Below are 8 films that contain silver, each with its mean nearest-neighbour distance and work function as calculated with PBEsol in VASP.

```
crystal         crystal structure                    film  mean nearest-neighbour distance (Å)  work function (eV)
MgCdAg6(100)                    –  8 Å, Cd at the surface                               2.8533               4.319
Cu2Ag(10-10)                P-3m1                   9.3 Å                               2.5048               4.595
AgO(101)                        –   8 Å, O at the surface                               2.0444               5.532
YAg(110)                CsCl type                  12.7 Å                               3.0197               3.381
Al2NiAgRu(110)               I4mm                   8.4 Å                               2.4779               4.772
LaAgSb2(100)               P4/nmm                   4.4 Å                               2.9001               4.290
AgW4(110)                  I4/mmm                   9.1 Å                               2.5621               4.984
InCuAg2(11-20)               P3m1                   6.0 Å                               2.6205               4.342
```

Crystals with a larger mean nearest-neighbour distance mostly have a smaller work function. AgW4(110) and Cu2Ag(10-10) go against this. AgW4(110) has the larger mean nearest-neighbour distance, 2.5621 Å to 2.5048 Å, while its work function of 4.984 eV is larger than the 4.595 eV of Cu2Ag(10-10). The mean nearest-neighbour distance ranges from 2.0444 Å for AgO(101) up to 3.0197 Å for YAg(110).